Below you'll find band gaps for 8 crystals of space group I4/mcm. These are calculated values. I used VASP with LAK. All crystal structures come from an earlier relaxation with PBE. The mean atomic mass follows from the formula alone. The calculations don't give it.

| crystal | mean atomic mass (u) | band gap (eV) |
|---|---|---|
| Tl2Au | 201.91 | 0.00 |
| Ga2Au | 112.14 | 0.00 |
| GaBiO3 | 65.34 | 1.93 |
| SrHfO3 | 62.82 | 4.81 |
| SrZrO3 | 45.37 | 4.29 |
| Fe5SiB2 | 41.12 | 0.00 |
| SrTiO3 | 36.70 | 2.47 |
| SrCu2P2O6 | 33.88 | 0.00 |

I looked for a relation between band gap and mean atomic mass. In this table there isn't a clear one. In SrTiO3 2.47 eV, SrZrO3 4.29 eV, SrHfO3 4.81 eV, one element is replaced by the next one down its group. Each step raises the band gap. Group the crystals by whether they contain oxygen. The 5 that do have a mean band gap of 2.70 eV. The others come to 0.00 eV.